We ran PBEsol in GPAW 26.7.0 on 7 crystals of space group Pmm2. What came out is the Fermi velocity and volume per atom you see in the table.

```
crystal	mean Fermi velocity (×10⁵ m/s)	volume per atom (Å³)
In2CuAg	9.68	18.6
GaGe2Sn	10.69	20.4
NbCrN2	2.70	9.3
TaNbC2	3.55	11.3
IrRu3	5.92	13.5
ScNbGa2	3.04	17.8
ZrVSiGe	3.09	16.0
```

The Fermi velocity runs from 2.70 ×10⁵ m/s for NbCrN2 up to 10.69 ×10⁵ m/s for GaGe2Sn. Now compare the volume per atom with the Fermi velocity. A larger volume per atom mostly comes with a higher Fermi velocity. The trend isn't perfect. Compare ScNbGa2 with TaNbC2. Volume per atom: 17.8 Å³ and 11.3 Å³. Fermi velocity: 3.04 ×10⁵ m/s and 3.55 ×10⁵ m/s. So ScNbGa2 has the larger volume per atom, but its Fermi velocity is lower. Mean Fermi velocity: 3.10 ×10⁵ m/s for the 3 crystals that contain niobium, 7.34 ×10⁵ m/s for the others.